Runs in Quantum ESPRESSO with PBE+D2 gave the formation energy, minimum direct gap and volume per atom of the 8 crystals of four elements listed in the table.

```
crystal    structure  formation energy (eV/atom)  minimum direct gap (eV)  volume per atom (Å³)
GaIn2AsP2       Imm2                     -0.1366                    0.685                23.916
Mg2ZnCdS4       P4mm                     -0.9688                    1.391                17.751
ScAl2InN4      I-4m2                     -0.9699                    2.081                10.396
Y2ScInN4       I-4m2                     -1.3252                    0.834                13.397
KSr2AsI2       P-6m2                     -1.5887                    0.993                38.170
KSr2AsBr2      P-6m2                     -1.7185                    0.629                34.443
KSr2AsCl2      P-6m2                     -1.7834                    0.597                31.866
Mg2ZnCdO4       P4mm                     -1.9293                    1.931                10.798
```

A larger volume per atom tended to go with a smaller minimum direct gap in this table. KSr2AsI2 and GaIn2AsP2 were one exception. Although KSr2AsI2 had the larger volume per atom (38.170 Å³, against 23.916 Å³ for GaIn2AsP2), its minimum direct gap of 0.993 eV was larger than the 0.685 eV of GaIn2AsP2.